### Formation energy and lattice parameter b for crystals of space group Immm that contain gallium

This section collects formation energy and lattice parameter b for 17 crystals of space group Immm that contain gallium. All values are my own PBE+U results from VASP.

| crystal | formation energy (eV/atom) | b (Å) |
|---|---|---|
| EuAl4Ga2Pt6 | -0.81 | 8.454 |
| GdCr6Ga6 | -0.10 | 8.695 |
| Gd3ZnGa8Ag2 | -0.44 | 9.523 |
| Gd3Ga8Cu3 | -0.46 | 9.563 |
| Gd12AlGaCo4 | -0.20 | 9.666 |
| Eu2TmGa8Ir3 | -0.50 | 9.679 |
| Gd3Ga8Au3 | -0.54 | 9.732 |
| Gd6GaPt2 | -0.66 | 9.735 |
| Gd3Ga8IrRu2 | -0.55 | 9.793 |
| PrEu2Al7Ga4 | -0.36 | 9.987 |
| Gd3Ga8Pt3 | -0.74 | 9.998 |
| Eu2TmGa9Pt2 | -0.58 | 10.038 |
| Gd3Ga9Pt2 | -0.67 | 10.128 |
| Gd3Ga8Au2Hg | -0.49 | 10.193 |
| Gd3Ga5Pt2Ge4 | -0.55 | 10.429 |
| Gd3Ga5Ni2Ge4 | -0.49 | 10.498 |
| Pr2GdGa12 | -0.40 | 10.683 |

At the top end of formation energy is GdCr6Ga6 with -0.10 eV/atom. At the bottom end is EuAl4Ga2Pt6 with -0.81 eV/atom. For these crystals, lattice parameter b and formation energy appear unrelated. Although the lattice parameter b of Gd12AlGaCo4 (9.666 Å) is close to that of Gd3Ga8Au3 (9.732 Å), their values of formation energy, -0.20 eV/atom and -0.54 eV/atom, are well separated. Averaged over the 6 crystals that contain platinum, the formation energy is -0.67 eV/atom. For the rest it is -0.41 eV/atom.